Here we give calculated elastic constant C33, elastic constant C11 and formation energy for 13 crystals that contain cobalt. All values come from MACE-MPA-0 runs in MACE 0.3.16.

```
crystal            C33 (GPa)  C11 (GPa)  formation energy (eV/atom)
CoMoP2 (P-3m1)        432.46     312.55                      -0.593
Co2NiPd (P-6m2)       371.74     338.54                       0.095
Co4Ir (I4/mmm)        299.62     405.53                       0.063
Mn6CoMo (P-6m2)       291.63     219.06                       0.053
CoCuMo2 (P3m1)        273.18      18.10                       0.311
Co7Cu (P4/mmm)        269.48     336.60                       0.048
FeCoNi (I4mm)         251.66     299.07                      -0.010
CoPdIr2Si8 (R-3m)     247.80     193.47                      -0.401
TaCo2Cu (P3m1)        239.52     227.60                       0.241
VCoCu (I4mm)          222.69     186.27                      -0.009
CoCu (I4_1/amd)       214.32     209.89                       0.154
MnFe2Co9 (P4/mmm)     170.06     178.61                       0.024
CoNiTe4 (P-3m1)        47.76     112.73                      -0.248
```

- On the whole, entries whose elastic constant C33 is higher also show a higher elastic constant C11.
- CoCuMo2 runs against this trend: its elastic constant C33 is higher than that of CoCu (273.18 GPa against 214.32 GPa), yet its elastic constant C11, at 18.10 GPa, is lower than the 209.89 GPa of CoCu.
- In this set, the elastic constant C11 is highest for Co4Ir (405.53 GPa) and lowest for CoCuMo2 (18.10 GPa).